The table below lists the band gap, electron affinity and ionisation energy of 9 sheets that contain selenium, all calculated with PBEsol in GPAW. We took the crystal structures as relaxed beforehand with r2SCAN.

```
crystal,band gap (eV),electron affinity (eV),ionisation energy (eV)
Pt2SnSe4S2,1.70,4.26,5.96
WSeS,1.64,3.77,5.41
W2MoTe2Se2S2,1.39,3.73,5.12
WMo2Se6,1.43,3.91,5.34
Nb2WSe6,0.15,5.38,5.53
Zr2SeS3,0.84,5.85,6.70
Pt2SnTe2Se2S2,1.31,4.22,5.54
BiSbTe2Se,0.70,4.39,5.09
GeSnSe4,0.32,5.39,5.71
```

On the whole, the band gap goes down as the electron affinity goes up: where the electron affinity is larger, the band gap tends to be smaller. The tendency does not hold everywhere. Compare Pt2SnSe4S2 and W2MoTe2Se2S2: the electron affinity is 4.26 eV for Pt2SnSe4S2 and 3.73 eV for W2MoTe2Se2S2, while the band gap is 1.70 eV for Pt2SnSe4S2 and 1.39 eV for W2MoTe2Se2S2, so the band gap of Pt2SnSe4S2 is larger.

Taking only the 5 crystals that contain sulfur, we get a mean band gap of 1.38 eV. The other crystals give 0.65 eV. Of the crystals in the table, Pt2SnSe4S2 has the largest band gap, at 1.70 eV, and Nb2WSe6 has the smallest band gap, at 0.15 eV.